### The band gap and maximum atomic spin moment of crystals of space group I-4m2 that contain oxygen from calculation

The table lists the calculated band gap and maximum atomic spin moment of 7 crystals of space group I-4m2 that contain oxygen, obtained with r2SCAN in the unnamed code. Before the calculations, each structure was relaxed with PBE. Mean atomic masses are obtained from the formulas alone and are not results of the calculations.

```
crystal   band gap (eV)  max. spin moment of an atom (μB)  mean atomic mass (u)
GdV2BiO8          3.130                              6.89                 49.68
FeSbO4            2.316                              3.86                 40.27
TaFeO4            2.025                              3.84                 50.13
NbFeO4            1.501                              3.83                 35.46
VFeO4             0.000                              3.67                 28.46
TiVO4             0.000                              0.86                 27.13
TiTaO4            0.000                              0.54                 48.80
```

The band gap grows at each step along VFeO4 0.000 eV, NbFeO4 1.501 eV, TaFeO4 2.025 eV, in which one element moves down its group. A larger band gap mostly goes with a larger maximum atomic spin moment.